Calculated Debye temperature, volume per atom and longitudinal speed of sound of crystals that contain platinum

Calculations with MACE-MPA-0 in MACE 0.3.16 were carried out for 10 crystals that contain platinum. The table gives the resulting Debye temperature, volume per atom and longitudinal speed of sound.

| crystal | structure | elastic Debye temperature (K) | volume per atom (Å³) | longitudinal speed of sound (km/s) |
|---|---|---|---|---|
| Cu2AgPt | P4mm | 261 | 14.420 | 3.96 |
| PdPt | P4/mmm | 258 | 15.438 | 4.17 |
| Th2Al5Pt | Amm2 | 257 | 20.905 | 4.25 |
| CoPtW6 | P4/mmm | 252 | 15.137 | 4.32 |
| NiPtSiGe | Pmn2_1 | 316 | 14.626 | 4.64 |
| TiCoPt2Si4 | Pm | 364 | 14.471 | 5.31 |
| Ti4Pt4Si3Ge | P-43m | 336 | 17.345 | 5.32 |
| Fe4CoNi4Pt | Pm | 410 | 11.945 | 5.39 |
| CoNiPt2Si4 | Pm | 403 | 13.553 | 5.45 |
| PtRu3 | Cu3Au type | 491 | 14.214 | 6.28 |

Across the table, the Debye temperature tends to decrease as the volume per atom increases, though not in every case. Not every pair follows the trend, however. Ti4Pt4Si3Ge has a larger volume per atom than Cu2AgPt, with 17.345 Å³ compared with 14.420 Å³, but its Debye temperature of 336 K is higher than the 261 K of Cu2AgPt.

Although the volume per atom is almost identical for Cu2AgPt (14.420 Å³) and TiCoPt2Si4 (14.471 Å³), the Debye temperature is 261 K for the former and 364 K for the latter. The volume per atom ranges from 11.945 Å³ for Fe4CoNi4Pt to 20.905 Å³ for Th2Al5Pt. Averaged over the 3 crystals that contain nickel, the volume per atom is 13.375 Å³. For the others, the average is 15.990 Å³.